This table holds the formation energy, mean nearest-neighbour distance and maximum atomic spin moment that I calculated for 10 crystals that contain tin. The calculations were done with PBEsol in the unnamed plane-wave code.

```
crystal              formation energy (eV/atom)  mean nearest-neighbour distance (Å)  max. spin moment of an atom (μB)
FePdSnPb3 (C2)                            0.015                               2.8699                             2.451
MnCo2Sn (Heusler)                        -0.109                               2.5550                             3.146
Fe2SiSn (P-6m2)                          -0.205                               2.4035                             1.154
FePdSn4 (I422)                           -0.207                               2.7870                             1.459
TiCo2Sn (Heusler)                        -0.419                               2.6008                             1.031
HfVSn2S8 (C2/m)                          -0.763                               2.4494                             0.773
CdCu3SiSnO8 (R3m)                        -1.202                               1.8628                             0.601
VSnN2F2 (Pm)                             -1.205                               1.9836                             0.693
MnSnO3 (R3c)                             -1.529                               2.0596                             3.894
Sr3Ru2SnO9 (P4/mmm)                      -1.976                               2.1248                             1.016
```

The largest value of mean nearest-neighbour distance in this set, 2.8699 Å, is that of FePdSnPb3. The smallest, 1.8628 Å, is that of CdCu3SiSnO8. Sorting by mean nearest-neighbour distance shows a tendency: the crystals with a larger mean nearest-neighbour distance mostly have a higher formation energy. Sr3Ru2SnO9 and CdCu3SiSnO8 are an exception. Sr3Ru2SnO9 has the larger mean nearest-neighbour distance (2.1248 Å against 1.8628 Å). Yet its formation energy is lower, at -1.976 eV/atom against -1.202 eV/atom.